Lattice parameters a for a set of crystals with the zinc-blende structure

The table below gives the calculated lattice parameters a of 12 crystals with the zinc-blende structure, obtained with PET-OMAD-S in UPET 0.3.1. Unlike the other columns, the mean atomic mass comes straight from the formula rather than from the calculations.

| crystal | a (Å) | mean atomic mass (u) |
|---|---|---|
| BN | 3.6046 | 12 |
| BP | 4.5189 | 21 |
| CuO | 4.4495 | 40 |
| BAs | 4.7778 | 43 |
| MoC | 4.6453 | 54 |
| BSb | 5.2232 | 66 |
| LiI | 6.3269 | 67 |
| HfC | 5.0001 | 95 |
| WC | 4.6645 | 98 |
| IrSi | 5.2954 | 110 |
| SiPb | 6.1774 | 118 |
| CdTe | 6.4961 | 120 |

On the whole, the lattice parameter a is larger where the mean atomic mass is higher. One exception is WC, whose mean atomic mass of 98 u is higher than the 66 u of BSb, whilst its lattice parameter a, 4.6645 Å, is smaller than 5.2232 Å. CdTe has the largest lattice parameter a in the table (6.4961 Å), and BN the smallest lattice parameter a (3.6046 Å).